Calculations with r2SCAN in the unnamed plane-wave code have given us the maximum zone-centre phonon frequency without LO shift, product of resistivity and mean free path and minimum optical phonon frequency of 18 crystals of two elements, which are set out in the table below.

```
crystal    structure  max. phonon at Γ, no LO shift (cm⁻¹)  resistivity × mean free path (×10⁻¹⁶ Ω m²)  min. optical phonon at Γ (cm⁻¹)
MoSi2         I4/mmm                                442.16                                       59.25                            279.2
Ni3Si     Cu3Au type                                338.09                                       22.62                            211.9
NbSi2           Fddd                                416.31                                       21.16                            200.2
NaAg2    cubic Laves                                213.84                                       13.85                             61.3
NaIn2    cubic Laves                                186.81                                       12.70                             33.3
Hf2Pd         I4/mmm                                174.02                                       12.12                            112.2
RhSn       NiAs type                                205.67                                       11.52                            142.3
LaZn3     Cu3Au type                                149.33                                       11.44                            −52.3
AlNi            R-3m                                357.43                                        9.20                            199.3
AgPt          P4/nmm                                179.23                                        8.98                             74.8
Ta2B       CdI2 type                                645.57                                        8.85                            122.9
Cu3Pd         I4/mmm                                244.36                                        8.69                            148.2
Cu3Pd     Cu3Au type                                242.49                                        8.03                            147.1
NbS        NiAs type                                378.52                                        7.89                            145.8
NbMo3         P4/mmm                                270.34                                        7.83                            166.8
HfRh3     Cu3Au type                                207.78                                        7.52                            132.3
NbMo            Cmme                                244.59                                        7.05                            107.0
PtRu          P4/nmm                                241.60                                        5.55                             89.9
```

No consistent trend links the minimum optical phonon frequency to the product of resistivity and mean free path across these crystals. RhSn and LaZn3 have almost the same product of resistivity and mean free path (11.52 ×10⁻¹⁶ Ω m² and 11.44 ×10⁻¹⁶ Ω m²), yet their minimum optical phonon frequency differs clearly, at 142.3 cm⁻¹ and −52.3 cm⁻¹. The 3 crystals that contain silicon have a mean product of resistivity and mean free path of 34.34 ×10⁻¹⁶ Ω m², against 9.41 ×10⁻¹⁶ Ω m² for the remaining ones. Of all the entries, MoSi2 shows the largest product of resistivity and mean free path, namely 59.25 ×10⁻¹⁶ Ω m², and PtRu the smallest, namely 5.55 ×10⁻¹⁶ Ω m².

Negative entries in this table of phonon frequencies should be read as imaginary frequencies. Their presence shows that the structure cannot remain stable in this form.